Computed electron affinity and band gap of films with (110) faces

For 8 films with (110) faces, the electron affinity and band gap were calculated with LDA in PySCF 2.15.1. The results are given below. The crystal structures were relaxed with PBEsol before these calculations.

```
crystal	crystal structure	film	electron affinity (eV)	band gap (eV)
GaP(110)	zinc blende	7.7 Å	4.391	1.09
CdSe(110)	zinc blende	6.5 Å	4.305	1.43
SnSe(110)	rock salt	8.4 Å	4.167	0.62
Pb2TeS(110)	P4/mmm	12.6 Å	4.144	0.48
AgGaS2(110)	I-42d	4.0 Å	3.995	2.42
InAs(110)	zinc blende	4.3 Å	3.708	1.48
CsI(110)	CsCl type	12.7 Å	1.795	3.33
CsCl(110)	CsCl type	8.6 Å	1.253	4.23
```

- Ranked by electron affinity, the crystals largely fall in the reverse order in band gap, but the match is not exact.
- The tendency does not hold for GaP(110) and Pb2TeS(110). Although GaP(110) has a larger electron affinity (4.391 eV against 4.144 eV), its band gap is larger (1.09 eV against 0.48 eV).
- At 4.391 eV, the electron affinity of GaP(110) is the largest in the set. The electron affinity of CsCl(110), 1.253 eV, is the smallest.